Calculated change in volume per atom and distance to the site's neighbours of point defects in crystals that contain silicon

Using GPAW and PBEsol, we obtained the change in volume per atom and distance to the site's neighbours of 10 point defects in crystals that contain silicon, listed in the table that follows.

```
crystal    crystal structure                      defect  change in volume (%)  mean distance to neighbours (Å)
CdSiP2                 I-42d                      10% Zn                 -1.05                           2.3941
Si3Sn2                  C2/m                      25% In                 -0.33                           2.6484
SiGe2Sn                P-4m2  In-doped, cell of 32 atoms                 -0.18                           2.5795
WSiGe                   I4mm  Cu-doped, cell of 27 atoms                  0.06                           2.6586
HfSi4GeN8              F-43m                     6.25% O                  0.94                           1.9737
WSiC2                    R3m  Al-doped, cell of 28 atoms                  1.12                           2.0230
SiGe3                    R3m  In-doped, cell of 28 atoms                  1.48                           2.5677
SiGe7                   P3m1  Sb-doped, cell of 48 atoms                  1.84                           2.6505
Co3PdSi4                  R3                      25% Ga                  2.83                           2.6311
YSi2                  P6/mmm                      25% Ge                  3.34                           2.3958
```

The change in volume per atom and the distance to the site's neighbours vary largely independently of each other across the table. YSi2 with 25% Ge has the largest change in volume per atom in the table, at 3.34 %, and CdSiP2 with 10% Zn has the smallest change in volume per atom, at -1.05 %.